For 12 crystals that contain magnesium, the band gap, Debye temperature and volume per atom were calculated with PBEsol, using VASP 6.6.1. The results are collected in the table that follows. Mean atomic masses follow from the chemical formulas and are therefore not computed quantities.

| crystal | structure | band gap (eV) | elastic Debye temperature (K) | mean atomic mass (u) | volume per atom (Å³) |
|---|---|---|---|---|---|
| Mg2NiO3 | Immm | 1.341 | 776 | 25.9 | 9.1 |
| Mg2CdC3N6 | C2/m | 2.847 | 427 | 23.4 | 11.6 |
| MgGaInO4 | Imma | 2.189 | 511 | 39.0 | 11.6 |
| SrMgO4 | P2_1/c | 2.611 | 501 | 29.3 | 11.9 |
| MgTiIn2N4 | P-6m2 | 0.434 | 425 | 44.7 | 13.2 |
| MgPd3 | Cu3Au type | 0.000 | 305 | 85.9 | 14.9 |
| Mg3ZnSe4 | C2/m | 0.824 | 364 | 56.8 | 19.8 |
| MgZn3S4 | P-43m | 2.299 | 341 | 43.6 | 20.0 |
| Mg2ZnCdSeS3 | Amm2 | 1.519 | 275 | 50.2 | 23.0 |
| MgPb3S4 | Pm-3m | 0.000 | 261 | 96.8 | 24.1 |
| LaMg3 | Fm-3m | 0.000 | 317 | 53.0 | 25.6 |
| Mg2TeSe | P-4m2 | 1.882 | 207 | 63.8 | 29.6 |

- Of all the entries, Mg2NiO3 shows the highest Debye temperature and Mg2TeSe the lowest: 776 K against 207 K.
- The table points to an inverse tendency: the volume per atom mostly declines as the Debye temperature grows.
- One departure from the rule concerns MgZn3S4 and MgPd3. Although MgZn3S4 has the higher Debye temperature (341 K, compared with 305 K), its volume per atom of 20.0 Å³ is larger than the 14.9 Å³ of MgPd3.
- Those 3 crystals that contain oxygen average 596 K in Debye temperature, while the remaining ones average 325 K.